Listed here are 16 crystals of space group P-6m2 with their formation energy, mean nearest-neighbour distance and density, calculated at the r2SCAN level using VASP.

| crystal | formation energy (eV/atom) | mean nearest-neighbour distance (Å) | density (g/cm³) |
|---|---|---|---|
| AlW6SiC4 | 0.173 | 2.2269 | 13.7 |
| Pt6RhIr | 0.103 | 2.7191 | 20.1 |
| InAuSn2 | -0.018 | 2.9089 | 8.8 |
| W5MoN6 | -0.218 | 2.1815 | 14.9 |
| PdPtTe2 | -0.284 | 2.8014 | 10.6 |
| MgTiInC | -0.385 | 2.3858 | 5.1 |
| Mg2AlGaAu4 | -0.497 | 2.7001 | 10.8 |
| Cd2SeS | -0.629 | 2.7879 | 6.3 |
| Ta6AlSiC4 | -0.632 | 2.2906 | 12.6 |
| RbCdHCO3 | -1.278 | 1.7008 | 4.3 |
| Na2SnPbO4 | -1.487 | 2.1702 | 5.7 |
| Ca2PBr | -1.600 | 2.8827 | 2.5 |
| Sr2TlAsCl2 | -1.604 | 3.1454 | 4.5 |
| HfTi5N6 | -1.849 | 2.1410 | 7.0 |
| KZnCO3F | -1.871 | 1.6821 | 3.5 |
| LaYAu2O4 | -2.425 | 2.1002 | 7.9 |

AlW6SiC4 has the highest formation energy in the table, at 0.173 eV/atom, while LaYAu2O4 has the lowest, at -2.425 eV/atom. A higher formation energy usually goes together with a higher density in this table. Compared with LaYAu2O4, RbCdHCO3 has a higher formation energy, -1.278 eV/atom against -2.425 eV/atom. Its density, however, is lower: 4.3 g/cm³ for RbCdHCO3 and 7.9 g/cm³ for LaYAu2O4. InAuSn2 and Ta6AlSiC4 also depart from the tendency. Although the formation energy of InAuSn2 is higher, at -0.018 eV/atom compared with -0.632 eV/atom for Ta6AlSiC4, its density (8.8 g/cm³) is lower than that of Ta6AlSiC4 (12.6 g/cm³). Crystals that contain oxygen, of which there are 4, average -1.765 eV/atom in formation energy, while the others average -0.620 eV/atom.